# The minimum direct gap, ionisation energy and surface energy of films that contain cadmium

The table covers 11 films that contain cadmium. Its columns give the minimum direct gap, ionisation energy and surface energy, as calculated with PBE in GPAW 26.7.0 with local orbitals.

```
crystal          crystal structure    film  minimum direct gap (eV)  ionisation energy (eV)  surface energy (J/m²)
CdF2(111)                 fluorite  15.8 Å                     3.31                     8.1                    0.5
Cd2SeS(11-20)                 P3m1   4.3 Å                     2.41                     6.0                    0.3
CdMoSnO6(11-20)               P312   5.3 Å                     2.37                     7.5                    0.8
MgCdSeS(11-20)                P3m1   8.4 Å                     2.14                     6.1                    0.4
Cd3Te2Se(11-20)               P3m1   4.6 Å                     2.12                     5.5                    0.2
CdPbSeS(11-20)                 R3m   8.3 Å                     1.83                     4.9                    0.3
ZnCdTe2(11-20)                P3m1   9.0 Å                     1.79                     5.4                    0.2
CdS(110)               zinc blende  12.5 Å                     1.52                     6.0                    0.4
CdHgSeS(11-20)                 R3m   6.5 Å                     1.20                     5.6                    0.3
CdTe(10-10)               wurtzite  16.2 Å                     1.11                     5.3                    0.2
HgCdSe2(11-20)                P3m1   8.8 Å                     1.11                     5.6                    0.2
```

Crystals with a higher surface energy mostly have a higher ionisation energy as well. CdPbSeS(11-20) and HgCdSe2(11-20) are an exception. CdPbSeS(11-20) has the higher surface energy (0.3 J/m² against 0.2 J/m²). Yet its ionisation energy is lower, at 4.9 eV against 5.6 eV. Averaged over the 6 crystals that contain selenium, the ionisation energy is 5.6 eV. Averaged over the others, it is 6.5 eV. CdF2(111) has the highest ionisation energy in the table (8.1 eV). The lowest belongs to CdPbSeS(11-20) (4.9 eV).